**Table of defect formation energy, maximum shift of a host atom and outward shift of the neighbours for point defects in crystals that contain phosphorus**

This table gives calculated values of the defect formation energy, maximum shift of a host atom and outward shift of the neighbours for 9 point defects in crystals that contain phosphorus. All values come from PET-OMat-S calculations run in UPET.

| crystal | crystal structure | defect | defect formation energy (eV) | max. shift of a host atom (Å) | mean outward shift of neighbours (Å) |
|---|---|---|---|---|---|
| Al4PN3 | Pm | Al vacancy (site 4 of 4), +1.5% biaxial strain in the (001) plane, cell of 31 atoms | 5.867 | 0.525 | 0.418 |
| Al2Ga3AsP4 | Cm | P vacancy (site 3 of 4), cell of 29 atoms | 3.629 | 0.420 | -0.113 |
| Al3InP4 | P-43m | In-on-P antisite, cell of 32 atoms | 3.543 | 0.255 | 0.225 |
| In6As5P | P3m1 | As vacancy (site 4 of 5), cell of 35 atoms | 2.116 | 0.218 | -0.204 |
| FeP2 | Pnnm | Fe vacancy, cell of 23 atoms | 1.969 | 0.169 | -0.059 |
| NiAsP | Pca2_1 | P vacancy, cell of 23 atoms | 1.905 | 0.963 | -0.173 |
| CuAgPO4 | P2_1/c | Cu vacancy, cell of 27 atoms | 1.725 | 0.673 | 0.250 |
| GaIn3As3P | R3m | In-on-P antisite, cell of 32 atoms | 1.483 | 0.221 | 0.165 |
| AlBP2 | R3m | B-on-Al antisite, cell of 28 atoms | 0.188 | 0.268 | -0.256 |

The largest maximum shift of a host atom in the table belongs to the P vacancy in NiAsP and the smallest maximum shift of a host atom to the Fe vacancy in FeP2. For these crystals, knowing the outward shift of the neighbours tells you little about the maximum shift of a host atom. Among the crystals in the table, 3 contain indium. Their mean maximum shift of a host atom is 0.231 Å, compared with 0.503 Å for all others. The defects are neutral, and their energies are given for atoms exchanged with the pure elements.